**Computed electron affinity and ionisation energy of selected sheets that contain hafnium**

For 9 sheets that contain hafnium, the electron affinity and ionisation energy were calculated with r2SCAN using GPAW 26.7.0, and the results are given below. The calculations used crystal structures that had been relaxed beforehand with PBE+D3(BJ).

| crystal | form | electron affinity (eV) | ionisation energy (eV) |
|---|---|---|---|
| Hf3Te2SeS3 | single layer | 4.75 | 5.1 |
| HfS2 | 2 layers | 5.17 | 6.6 |
| HfO2 | 2 layers | 2.99 | 8.2 |
| HfSe2 | 4 layers | 5.09 | 5.8 |
| HfTeS | single layer | 5.19 | 5.5 |
| HfSnSe4 | 2 layers | 5.25 | 6.1 |
| ZrHfS4 | 2 layers | 5.32 | 6.7 |
| HfSeS | 2 layers | 5.18 | 6.0 |
| Hf2TiSe6 | single layer | 5.25 | 5.6 |

HfO2 has the highest ionisation energy in the table, 8.2 eV, and Hf3Te2SeS3 has the lowest, 5.1 eV. No clear connection between the ionisation energy and the electron affinity can be seen in this table.